This table holds calculated electron affinity and band gap for 8 films with (001) faces. The method was SCAN, and the program was VASP 6.6.1. Relaxation of the structures was done earlier, with PBEsol.

```
crystal        crystal structure                     film  electron affinity (eV)  band gap (eV)
KF(001)                rock salt                   21.2 Å                   0.322            6.1
NaF(001)               rock salt                   13.9 Å                   0.642            6.6
LiBr(001)              rock salt                   16.2 Å                   1.073            5.8
RbBr(001)              rock salt                    6.8 Å                   1.094            5.0
ZrO2(001)                 P2_1/c                   10.4 Å                   3.361            4.0
PbSe(001)              rock salt                   12.2 Å                   3.428            1.1
TiO2(001)                   Pnma                   18.0 Å                   3.870            3.0
TaAlSeO3(001)                  –  10 Å, Se at the surface                   4.890            1.4
```

At the ends of the electron affinity range stand KF(001), with 0.322 eV, and TaAlSeO3(001), with 4.890 eV. As a rule, though not in every case, the crystals with a larger electron affinity have a smaller band gap. The tendency fails for NaF(001) and KF(001): electron affinity 0.642 eV against 0.322 eV, band gap 6.6 eV against 6.1 eV. The crystal with the larger electron affinity, NaF(001), has the larger band gap. Split by whether they contain oxygen, the crystals give mean electron affinities of 4.040 eV for the 3 that do and 1.312 eV for the others. With electron affinity 3.361 eV for ZrO2(001) and 3.428 eV for PbSe(001), the two are close, yet their band gaps differ clearly: 4.0 eV against 1.1 eV.